Here you'll find 18 elemental crystals. For each, the longitudinal speed of sound, density and bulk modulus were calculated with GFN1-xTB in tblite 0.8.0.

```
crystal  structure  longitudinal speed of sound (km/s)  density (g/cm³)  bulk modulus (GPa)
Ge            Ia-3                               4.495              5.3               63.04
Ru             fcc                               5.894             11.9              213.59
Sn         diamond                               3.791              5.7               58.79
Ir             fcc                               4.139             20.9              210.74
Ag             fcc                               3.911              9.5              113.32
Nb             bcc                               4.262              8.1              100.15
Rh             hcp                               4.526             11.9              191.45
Ag             hcp                               3.928              9.5              113.19
Sn        P6_3/mmc                               3.825              5.7               57.80
Rh             fcc                               5.090             12.0              192.41
Ge             R-3                               4.420              5.4               59.79
Ge        P6_3/mmc                               4.736              5.0               69.87
C           I4/mmm                              17.695              3.4              493.14
Ge        P4_32_12                               4.521              5.4               59.06
Pd             fcc                               3.793             11.2              149.66
Ru             hcp                               5.873             11.9              215.01
W              bcc                               5.152             17.9              284.80
C          diamond                              18.360              3.6              530.11
```

On the whole, a higher longitudinal speed of sound goes along with a higher bulk modulus in this table. Not every pair fits. The longitudinal speed of sound of Ge (P4_32_12) is higher than that of Pd (4.521 km/s against 3.793 km/s), and still the bulk modulus of Ge (P4_32_12) is lower (59.06 GPa against 149.66 GPa). On average, the bulk modulus is 62.94 GPa for the 4 crystals that contain germanium and 208.87 GPa for the rest.